### Outward shift of the neighbours, maximum gap near the Fermi level, defect formation energy and maximum shift of a host atom in a set of point defects in crystals that contain sulfur

The table lists 11 point defects in crystals that contain sulfur. For each, it gives the outward shift of the neighbours, maximum gap near the Fermi level, defect formation energy and maximum shift of a host atom. All values were calculated with PBE in the unnamed code.

| crystal | crystal structure | defect | mean outward shift of neighbours (Å) | max. gap near the Fermi level (eV) | defect formation energy (eV) | max. shift of a host atom (Å) |
|---|---|---|---|---|---|---|
| MgS | P3m1 | Mg vacancy (site 3 of 8), cell of 63 atoms | 0.2 | 2.629 | 5.8 | 0.29 |
| MgZnSeS | P3m1 | Zn vacancy (next to 3 S and 1 Se), cell of 47 atoms | 0.0 | 1.821 | 4.0 | 0.29 |
| WMoS4 | – | Mo-on-W antisite, sheet, cell of 36 atoms | 0.0 | 1.678 | -0.2 | 0.01 |
| MgCdSeS | P3m1 | Se-on-S antisite, cell of 36 atoms | 0.1 | 1.390 | 0.2 | 0.10 |
| Sn2SeS3 | – | S-on-Sn antisite (next to 4 S and 2 Se), sheet, cell of 36 atoms | -0.1 | 1.181 | 2.7 | 0.13 |
| Zn2SeS | P-4m2 | Zn-on-Se antisite, cell of 32 atoms | -0.1 | 1.174 | 3.6 | 0.61 |
| ZnHgS2 | Cm | S vacancy (site 4 of 6), cell of 35 atoms | -0.1 | 1.051 | 1.4 | 0.78 |
| In2SeS | – | Se vacancy, sheet, cell of 35 atoms | -0.3 | 0.917 | 2.0 | 0.34 |
| ZnCdSeS | P3m1 | Se-on-S antisite, cell of 36 atoms | 0.1 | 0.613 | 0.0 | 0.09 |
| MnS | R-3m | S vacancy, cell of 27 atoms | -0.2 | 0.591 | 1.9 | 0.58 |
| Cu3TeS3Cl | R3m | Te vacancy, cell of 31 atoms | -0.2 | 0.448 | 1.5 | 0.46 |

The top value of the maximum gap near the Fermi level belongs to the Mg vacancy in MgS: 2.629 eV. The bottom value belongs to the Te vacancy in Cu3TeS3Cl: 0.448 eV. The outward shift of the neighbours and the maximum gap near the Fermi level tend to rise together. A larger outward shift of the neighbours usually comes with a larger maximum gap near the Fermi level. Some crystals may not follow. An exception is the Se-on-S antisite in ZnCdSeS compared with the S-on-Sn antisite in Sn2SeS3. Its outward shift of the neighbours is larger: 0.1 Å versus -0.1 Å. Its maximum gap near the Fermi level is smaller: 0.613 eV versus 1.181 eV. The defect energies are for neutral defects. The reference for exchanged atoms is the pure elements.